## Calculated values for crystals with the cubic perovskite structure, Young's modulus, elastic constant C12 and transverse speed of sound

Using r2SCAN in the unnamed plane-wave code, we computed the Young's modulus, elastic constant C12 and transverse speed of sound of 11 crystals with the cubic perovskite structure. The table summarizes what came out.

```
crystal  Young's modulus (GPa)  C12 (GPa)  transverse speed of sound (km/s)
RbGeI3                      30       7.37                              1.67
RbPbI3                      19       4.61                              1.29
NbPbO3                     117     119.41                              2.19
TiGeO3                     238     127.38                              4.32
CaGeO3                     335     127.61                              5.15
CaSiO3                     415     169.86                              6.35
BaRuO3                     256      94.87                              3.74
CsPbBr3                     24       6.77                              1.42
AlInO3                     264     147.19                              4.00
KPdF3                       58      54.11                              2.17
CsPbCl3                     28       8.44                              1.61
```

Sorting by Young's modulus and by transverse speed of sound gives broadly similar orders, since crystals with a higher Young's modulus tend to have a higher transverse speed of sound. A counterexample: BaRuO3 (Young's modulus 256 GPa, transverse speed of sound 3.74 km/s) and TiGeO3 (Young's modulus 238 GPa, transverse speed of sound 4.32 km/s). The Young's modulus of BaRuO3 is higher, yet its transverse speed of sound is lower. The transverse speed of sound spans a range from 1.29 km/s for RbPbI3 up to 6.35 km/s for CaSiO3. Group the rows into the 6 crystals that contain oxygen and the rest. The first group has a mean transverse speed of sound of 4.29 km/s, the second a mean of 1.63 km/s.